The table lists the volume per atom and density of 7 crystals of three elements, calculated with PBE in VASP. The column of mean atomic mass is derived from the formula alone and involves no calculation. With PBE, calculated volumes usually exceed measured values slightly. The densities are correspondingly slightly low.

| crystal | structure | volume per atom (Å³) | density (g/cm³) | mean atomic mass (u) |
|---|---|---|---|---|
| ZnCd2S | P6_3/mmc | 21.95 | 6.095 | 80.56 |
| Hf2Al3B | Pmmm | 22.69 | 5.473 | 74.79 |
| CaHfS2 | P-6m2 | 19.46 | 6.031 | 70.67 |
| K3TaO3 | Cmcm | 23.21 | 3.539 | 49.46 |
| Ga2PN | Cmmm | 14.04 | 5.453 | 46.11 |
| CdS2O2 | P-3m1 | 18.10 | 3.826 | 41.71 |
| KSiH | P4/mmm | 17.77 | 2.124 | 22.73 |

The mean atomic mass and the density tend to rise together: a higher mean atomic mass usually goes with a higher density. Hf2Al3B and CaHfS2 go against this tendency. The mean atomic mass of Hf2Al3B is higher (74.79 u against 70.67 u), yet its density is lower: 5.473 g/cm³ against 6.031 g/cm³. Hf2Al3B is less dense than CaHfS2 even with heavier atoms. Density equals mean atomic mass over volume per atom, and the atoms of Hf2Al3B occupy more space (22.69 Å³ against 19.46 Å³). That volume difference is the cause. ZnCd2S has the highest density, 6.095 g/cm³, while KSiH has the lowest, 2.124 g/cm³.